The table covers 12 films that contain magnesium. Its columns give the work function and density of states near the Fermi level. Every value comes from a calculation with PBEsol in GPAW.

<table>
<tr><th>crystal</th><th>crystal structure</th><th>film</th><th>work function (eV)</th><th>DOS within 0.2 eV of the Fermi level (states/eV per atom)</th></tr>
<tr><td>MgZr6Sn(111)</td><td>–</td><td>10 Å, Sn at the surface</td><td>4.142</td><td>1.36</td></tr>
<tr><td>MgAl5(010)</td><td>–</td><td>7 Å, Al at the surface</td><td>3.933</td><td>0.48</td></tr>
<tr><td>MgAg3(111)</td><td>–</td><td>7 Å, Mg at the surface</td><td>4.329</td><td>0.45</td></tr>
<tr><td>Mg3Cd(111)</td><td>Cu3Au type</td><td>7.6 Å</td><td>3.921</td><td>0.56</td></tr>
<tr><td>Mg2InAg(110)</td><td>–</td><td>9 Å, Ag at the surface</td><td>3.619</td><td>0.38</td></tr>
<tr><td>Mg3Sn(0001)</td><td>–</td><td>13 Å, Mg at the surface</td><td>3.652</td><td>0.41</td></tr>
<tr><td>Mg2Hg(100)</td><td>Pnma</td><td>6.1 Å</td><td>3.584</td><td>0.40</td></tr>
<tr><td>BaMg2Ge2(100)</td><td>–</td><td>9 Å, Mg at the surface</td><td>3.199</td><td>0.31</td></tr>
<tr><td>Ca2MgCdSi2(11-20)</td><td>–</td><td>9 Å, Cd at the surface</td><td>4.049</td><td>0.60</td></tr>
<tr><td>MgInPtSi(10-10)</td><td>–</td><td>7 Å, In at the surface</td><td>4.344</td><td>0.43</td></tr>
<tr><td>La3Mg(111)</td><td>–</td><td>12 Å, La at the surface</td><td>3.192</td><td>1.45</td></tr>
<tr><td>Mg2Al3B10(11-20)</td><td>–</td><td>8 Å, Mg at the surface</td><td>4.304</td><td>0.21</td></tr>
</table>

- Knowing the work function of a crystal in this table says little about its density of states near the Fermi level.
- The work function is almost equal for BaMg2Ge2(100) (3.199 eV) and La3Mg(111) (3.192 eV). The density of states near the Fermi level is not: 0.31 states/eV per atom for BaMg2Ge2(100), 1.45 states/eV per atom for La3Mg(111).
- For MgInPtSi(10-10), the work function is 4.344 eV. No other crystal here reaches that. At the other end stands La3Mg(111), with 3.192 eV.